### Crystals of space group Cm: calculated refractive index, Young's modulus and effective electron mass

Below we give the refractive index, Young's modulus and effective electron mass for 12 crystals of space group Cm, as calculated with PBEsol in the unnamed plane-wave code. The results do not establish that every crystal here can be made, and some are known only from calculations.

```
crystal	long-wavelength refractive index	Young's modulus (GPa)	electron mass (mₑ)
GaBP2	3.30	208	0.309
AlB5As2P4	3.20	260	0.305
Sc2GaIn2N5	3.06	271	0.202
Zn2AlAgSeS3	2.55	72	0.166
Al4GaInN6	2.29	258	0.262
ScInO3	2.18	117	0.327
CaMg3Se4	2.15	21	0.209
Mg4TeS3	2.15	41	0.249
LuY2ScO6	2.07	96	1.500
ScAl2InO6	2.01	117	0.353
Na2LiTaSe3S	1.65	10	1.639
Cs2LiGaHF5	1.55	27	1.184
```

The Young's modulus ranges from 10 GPa for Na2LiTaSe3S to 271 GPa for Sc2GaIn2N5. A higher Young's modulus mostly goes with a higher refractive index in this set. ScAl2InO6 and Zn2AlAgSeS3 illustrate a departure: the Young's modulus is 117 GPa for ScAl2InO6 and 72 GPa for Zn2AlAgSeS3, but the refractive index of ScAl2InO6 (2.01) is lower than that of Zn2AlAgSeS3 (2.55). With almost equal Young's modulus, 260 GPa for AlB5As2P4 and 258 GPa for Al4GaInN6, the two crystals still differ clearly in refractive index: 3.20 against 2.29.